### Volume per atom and density across crystals of four elements

Below are 12 crystals of four elements. The volume per atom and density shown for them are PBEsol results from VASP 6.6.1. The mean atomic mass is given by the composition. The calculations do not produce it.

| crystal | volume per atom (Å³) | density (g/cm³) | mean atomic mass (u) |
|---|---|---|---|
| YAgSeO (R3m) | 18.11 | 6.69 | 72.9 |
| ZnCuRh4O8 (F-43m) | 10.92 | 7.26 | 47.8 |
| Al4CoPtRh2 (Cmmm) | 13.00 | 9.07 | 71.0 |
| BaSrNb2O6 (P4/mmm) | 13.28 | 6.33 | 50.7 |
| Ba2NbAlO6 (P4/mmm) | 12.80 | 6.37 | 49.1 |
| Zr2SiGe3N8 (Cm) | 11.02 | 5.82 | 38.6 |
| Hf2Ti2CN (P2) | 14.19 | 9.34 | 79.8 |
| Mg2SiSnN4 (Pc) | 12.23 | 4.27 | 31.4 |
| CuAg3Au2Sn2 (Pm) | 17.57 | 12.03 | 127.3 |
| CuBiPI (R3m) | 25.01 | 7.14 | 107.6 |
| NaLaTi2O6 (Amm2) | 11.56 | 5.08 | 35.4 |
| ZrHf2Nb2N5 (R3m) | 11.08 | 10.55 | 70.4 |

CuAg3Au2Sn2 has the highest density here, 12.03 g/cm³. Mg2SiSnN4 has the lowest, 4.27 g/cm³. Now compare the mean atomic mass with the density. Crystals whose mean atomic mass is higher mostly have a higher density too. This is a tendency, not a strict rule. Compare CuBiPI with ZrHf2Nb2N5. The mean atomic mass is 107.6 u for CuBiPI and 70.4 u for ZrHf2Nb2N5. The density is 7.14 g/cm³ for CuBiPI and 10.55 g/cm³ for ZrHf2Nb2N5. So here the trend breaks, since the density of CuBiPI is lower. Density is mean atomic mass over volume per atom. CuBiPI has the heavier atoms. But its volume per atom is 25.01 Å³, against 11.08 Å³ for ZrHf2Nb2N5. That difference is big enough to make CuBiPI less dense than ZrHf2Nb2N5. One more exception involves YAgSeO and ZnCuRh4O8. On mean atomic mass, YAgSeO is ahead with the higher value: 72.9 u against 47.8 u. On density, though, YAgSeO comes out lower: 6.69 g/cm³ against 7.26 g/cm³. Compare YAgSeO with ZnCuRh4O8. The atoms of YAgSeO weigh more on average. But they have more room each: 18.11 Å³ versus 10.92 Å³. Since density is mass per atom over volume per atom, that volume wins out. So YAgSeO ends up less dense.